# Crystals of space group Imma: band gap, formation energy and effective electron mass

This table contains band gap, formation energy and effective electron mass of 11 crystals of space group Imma. The values come from PBE calculations run in GPAW 26.7.0. The mean atomic mass is not a calculated result. It follows from the chemical formula. Band gaps calculated with PBE are usually smaller than measured ones.

| crystal | band gap (eV) | formation energy (eV/atom) | mean atomic mass (u) | electron mass (mₑ) |
|---|---|---|---|---|
| Mg2H3F | 4.4 | -0.9968 | 11.77 | 0.66 |
| AlGaH6 | 1.1 | 0.1417 | 12.84 | 0.37 |
| RbNa3F4 | 4.8 | -2.5521 | 28.80 | 0.56 |
| MgZnGeO4 | 1.8 | -1.8886 | 32.33 | 0.26 |
| Ge2SiN4 | 2.3 | -0.2398 | 32.77 | 0.41 |
| Ge2SnN4 | 0.5 | 0.2149 | 45.71 | 0.13 |
| BaCaCl2F2 | 5.5 | -3.1900 | 47.72 | 0.45 |
| Y2ZrHfO7 | 3.1 | -3.5032 | 50.87 | 0.71 |
| ZrHfS4 | 0.5 | -1.5731 | 66.33 | 0.31 |
| HfSnS4 | 0.3 | -0.9264 | 70.91 | 0.18 |
| PtSnSe4 | 0.4 | -0.3780 | 104.95 | 0.38 |

Effective electron mass and band gap tend to move together here. Crystals with a larger effective electron mass mostly show a larger band gap. Y2ZrHfO7 and BaCaCl2F2 do not follow this tendency. Y2ZrHfO7 has the larger effective electron mass (0.71 mₑ against 0.45 mₑ), but its band gap is smaller (3.1 eV against 5.5 eV). Averaged over the 3 entries that contain fluorine, the band gap is 4.9 eV, compared with 1.2 eV for the rest.